# Calculated band gap, minimum optical phonon frequency and maximum zone-centre phonon frequency without LO shift for crystals that contain nitrogen

Here we have 14 crystals that contain nitrogen, and for each one the band gap, minimum optical phonon frequency and maximum zone-centre phonon frequency without LO shift were calculated with r2SCAN, using VASP.

```
crystal	structure	band gap (eV)	min. optical phonon at Γ (cm⁻¹)	max. phonon at Γ, no LO shift (cm⁻¹)
Sc5GaN6	P4/mmm	0.49	-113	732.7
MgScNO	P4/mmm	1.27	254	558.0
Cr3GaN	Pm-3m	0.00	94	695.2
YScInN3	I4mm	1.07	117	590.8
ScAlIn2N4	P2/m	1.42	125	658.6
Cu3N	ReO3 type	0.27	95	675.0
Sr3SbN	Pm-3m	0.54	78	249.7
Ga4N	Pm-3m	0.00	-141	248.0
In3As2N	I-4m2	0.00	45	391.5
CaCN2	R-3m	3.99	252	2102.0
InAlN2	Pmc2_1	1.80	99	728.1
MgSiN2	P3m1	2.14	219	1057.9
Ga3AsPN	Imm2	0.18	84	472.2
Sc2GaInN4	Pmmm	0.78	-69	635.9
```

With minimum optical phonon frequencies of 254 cm⁻¹ and 252 cm⁻¹, MgScNO and CaCN2 are practically level, while their band gaps, 1.27 eV and 3.99 eV, differ clearly. Looking across the table, a higher minimum optical phonon frequency tends to come with a larger band gap.

The tendency does not hold for every pair. Cr3GaN has the higher minimum optical phonon frequency (94 cm⁻¹ against -113 cm⁻¹ for Sc5GaN6), yet its band gap of 0.00 eV is smaller than that of Sc5GaN6, at 0.49 eV. The 5 crystals that contain gallium have a mean band gap of 0.29 eV, while the others average 1.39 eV. Keep in mind that the table lists imaginary frequencies as negative ones. Whenever one appears, the structure is unstable in the form we gave it.